Formation energy and volume per atom in crystals of space group P-3m1

The formation energy and volume per atom of 11 crystals of space group P-3m1 were calculated with r2SCAN, using the unnamed plane-wave code, and are collected in the table.

| crystal | formation energy (eV/atom) | volume per atom (Å³) |
|---|---|---|
| In2AuCl3 | -0.5689 | 27.76 |
| SrPbO2 | -1.9318 | 17.23 |
| Li13Al5 | -0.1142 | 16.87 |
| SrCaO2 | -2.9578 | 15.30 |
| YNbBe2SiGe | -0.5641 | 15.24 |
| Ba2CaZr3O9 | -3.5287 | 14.55 |
| Sr3ZrSn2O9 | -2.8337 | 13.67 |
| Cr6GeSn | 0.3948 | 13.04 |
| Zr3CN2 | -1.6879 | 12.41 |
| NbV2B3 | -0.5182 | 10.59 |
| Ti3NO2 | -2.3781 | 9.66 |

The volume per atom ranges from 9.66 Å³ for Ti3NO2 to 27.76 Å³ for In2AuCl3. No clear relation between volume per atom and formation energy is apparent in this table. SrCaO2 and YNbBe2SiGe have nearly the same volume per atom (15.30 Å³ and 15.24 Å³), but their formation energy differs clearly: -2.9578 eV/atom against -0.5641 eV/atom.